Calculated lattice parameter c and bulk modulus of 10 crystals with the wurtzite structure (HSE06, VASP 6.6.1).

```
crystal   c (Å)  bulk modulus (GPa)
MgTe     7.4391                  37
CdSe     7.0896                  51
MgS      6.4451                  60
CdS      6.7798                  60
InP      6.8298                  67
ZnS      6.2805                  73
GaP      6.3380                  89
ZnO      5.2358                 145
GaN      5.1793                 195
AlN      4.9697                 214
```

As the bulk modulus rises, the lattice parameter c mostly falls. The trend does not hold for InP and MgS. InP has the higher bulk modulus, 67 GPa against 60 GPa, but its lattice parameter c is larger, 6.8298 Å against 6.4451 Å. At 7.4391 Å, the lattice parameter c of MgTe is the largest lattice parameter c in the table. At 4.9697 Å, that of AlN is the smallest lattice parameter c.